# Films that contain magnesium: minimum direct gap, ionisation energy and electron affinity

Using HSE06 in VASP, the minimum direct gap, ionisation energy and electron affinity were calculated for 20 films that contain magnesium, and these values make up the table below. The crystal structures used here had already been relaxed with PBEsol before these calculations were carried out.

| crystal | crystal structure | film | minimum direct gap (eV) | ionisation energy (eV) | electron affinity (eV) |
|---|---|---|---|---|---|
| CaMgSi(001) | Pnma | 4.1 Å | 0.76 | 2.79 | 2.033 |
| MgH2(100) | rutile | 11.2 Å | 4.67 | 6.78 | 2.444 |
| Mg2SeS(010) | Pmmn | 10.6 Å | 3.43 | 5.65 | 2.683 |
| Mg4TeSeS2(11-20) | P3m1 | 6.3 Å | 3.46 | 6.28 | 2.826 |
| Mg5SeS4(11-20) | R3m | 8.1 Å | 4.05 | 6.95 | 2.898 |
| MgTe(11-20) | wurtzite | 20.5 Å | 3.38 | 6.43 | 3.051 |
| Mg4SiGe(11-20) | R-3m | 4.5 Å | 0.90 | 3.97 | 3.072 |
| MgZn2Te3(100) | – | 11 Å, Te at the surface | 2.85 | 5.90 | 3.077 |
| Mg3TeSeS(100) | Imm2 | 10.7 Å | 2.95 | 6.05 | 3.100 |
| Mg2TeSe(11-20) | – | 9 Å, Se at the surface | 3.52 | 6.66 | 3.134 |
| MgZn2CdS4(11-20) | P3m1 | 9.8 Å | 3.57 | 6.85 | 3.278 |
| MgCdSe2(11-20) | R3m | 4.3 Å | 3.38 | 6.69 | 3.305 |
| Mg2AsCl(11-20) | R3m | 10.9 Å | 1.44 | 4.92 | 3.472 |
| MgTiIn2N4(11-20) | P-6m2 | 8.8 Å | 1.27 | 4.86 | 3.634 |
| Mg2ZnO3(10-10) | P-3m1 | 10.4 Å | 1.19 | 4.90 | 3.717 |
| MgZnSe2(10-10) | P6_3mc | 7.1 Å | 2.62 | 6.49 | 3.873 |
| MgGeN2(11-20) | P3m1 | 4.8 Å | 1.99 | 6.01 | 4.021 |
| Mg5Si5Bi2As8(11-20) | – | 10 Å, Bi at the surface | 0.75 | 4.77 | 4.044 |
| MgHgTeSe(11-20) | R3m | 11.1 Å | 1.72 | 5.83 | 4.107 |
| MgGeAs2(110) | I-42d | 6.3 Å | 1.00 | 5.55 | 4.551 |

The ionisation energy ranges from 2.79 eV for CaMgSi(001), which has the lowest ionisation energy, up to 6.95 eV for Mg5SeS4(11-20), which has the highest ionisation energy. There is a tendency in the table for a larger minimum direct gap to go together with a higher ionisation energy, even if not every crystal fits it.

Not all crystals fit this pattern, as the case of Mg2SeS(010) and MgZnSe2(10-10) shows: the minimum direct gap of Mg2SeS(010) is larger (3.43 eV against 2.62 eV), while its ionisation energy is lower (5.65 eV against 6.49 eV). This is not the only exception, as the values for Mg4TeSeS2(11-20) and MgCdSe2(11-20) show too: at 3.46 eV, the minimum direct gap of Mg4TeSeS2(11-20) is larger than the 3.38 eV of MgCdSe2(11-20), but the ionisation energy of Mg4TeSeS2(11-20), 6.28 eV, is lower than the 6.69 eV of MgCdSe2(11-20). Taking only the 3 crystals that contain silicon, the mean ionisation energy is 3.84 eV, while for the remaining crystals it is 6.05 eV.